Calculated elastic constant C12, lattice parameter a and entropy at 298 K for crystals of space group P2_13 that contain palladium

Below are elastic constant C12, lattice parameter a and entropy at 298 K for 7 crystals of space group P2_13 that contain palladium. Every value comes from PET-OMAD-S calculations done in UPET.

```
crystal	C12 (GPa)	a (Å)	entropy at 298 K (J/(K·mol of atoms))
PdSi	148.61	4.810	33
AlPd	102.07	4.848	29
GaPd	106.12	4.878	37
PdAsS	76.88	5.931	30
PdAsSe	73.86	6.083	35
PdSbS	68.06	6.164	34
PdBiSe	65.70	6.419	41
```

Of all entries, PdBiSe comes out with the largest lattice parameter a (6.419 Å) and PdSi with the smallest lattice parameter a (4.810 Å). Crystals with a larger lattice parameter a tend to have a lower elastic constant C12, though not in every case. An exception is GaPd against AlPd. Its lattice parameter a is larger (4.878 Å against 4.848 Å), yet its elastic constant C12 is higher (106.12 GPa against 102.07 GPa).